The values in the following table, the band gaps of 12 crystals that contain phosphorus, were obtained from TASK calculations in VASP 6.6.1. All structures had been relaxed with r2SCAN before the properties were calculated with a different method. The mean atomic mass listed here follows from the formula and is not an outcome of the calculations.

```
crystal	mean atomic mass (u)	band gap (eV)
AlBPN (Pmc2_1)	20.69	1.39
GaBPN (Pmc2_1)	31.38	1.00
GeP2 (Pa-3)	44.86	0.00
LuPO4 (I4_1/amd)	44.99	8.42
GaP (rock salt)	50.35	0.00
GaP (WC type)	50.35	0.00
Al5SbAs3P (R3m)	51.24	1.21
SiSnP2 (I-42d)	52.19	0.00
Al4Sb3P (P-43m)	63.02	1.77
Ga2InAs2P (P3m1)	72.51	1.06
GaIn5SbP5 (Pmm2)	76.70	1.02
MgCdPb2P4 (I-4)	84.38	0.73
```

The comparison of GeP2 with LuPO4 shows that a similar mean atomic mass (44.86 u and 44.99 u) does not imply a similar band gap (0.00 eV and 8.42 eV). Knowing the mean atomic mass of one of these crystals tells us little about its band gap.